**Calculated distance to the site's neighbours and change in volume per atom for point defects in crystals that contain nitrogen**

Here we collect 15 point defects in crystals that contain nitrogen and list their distance to the site's neighbours and change in volume per atom. All values were calculated with PET-OMat-S, using UPET.

```
crystal    crystal structure                      defect  mean distance to neighbours (Å)  change in volume (%)
YGa3N4                 P-43m  Zn-doped, cell of 32 atoms                             2.04                -2.751
Ta2NbN3                  P-6   W-doped, cell of 36 atoms                             2.16                -0.483
Ga2InN3               P6_3mc  Mn-doped, cell of 36 atoms                             2.02                 0.250
Ge3N4                  Fd-3m   V-doped, cell of 28 atoms                             1.89                 0.459
TaNbN2                 P-6m2   B-doped, cell of 36 atoms                             2.23                 0.620
GaAlN2                 P-4m2                     12.5% O                             1.97                 0.750
Si3Ge3N8                  Pm   C-doped, cell of 28 atoms                             1.85                 0.995
Hf3Ge3N8                  R3   C-doped, cell of 28 atoms                             2.02                 1.103
Ti3CN2                 P-3m1                     12.5% B                             2.17                 1.345
V3Ga3N8                   Pm  Si-doped, cell of 28 atoms                             1.87                 1.473
Mg2SiGeN4                 Pc  Al-doped, cell of 32 atoms                             1.88                 1.705
Zr2Ti3N5                C2/m  Sn-doped, cell of 30 atoms                             2.20                 2.059
Ga6PN5                  P3m1                       20% O                             2.06                 3.507
TaNO                  P2_1/c                     12.5% S                             2.36                 4.726
CaLi4N2             I4_1/amd                    12.5% Mg                             1.96                 4.956
```

The largest change in volume per atom in the table belongs to CaLi4N2 with 12.5% Mg, at 4.956 %, and the smallest to Zn-doped YGa3N4, at -2.751 %. In this table there is no clear relation between distance to the site's neighbours and change in volume per atom. The distance to the site's neighbours hardly differs between Zn-doped YGa3N4 (2.04 Å) and C-doped Hf3Ge3N8 (2.02 Å). The change in volume per atom, on the other hand, does: -2.751 % against 1.103 %.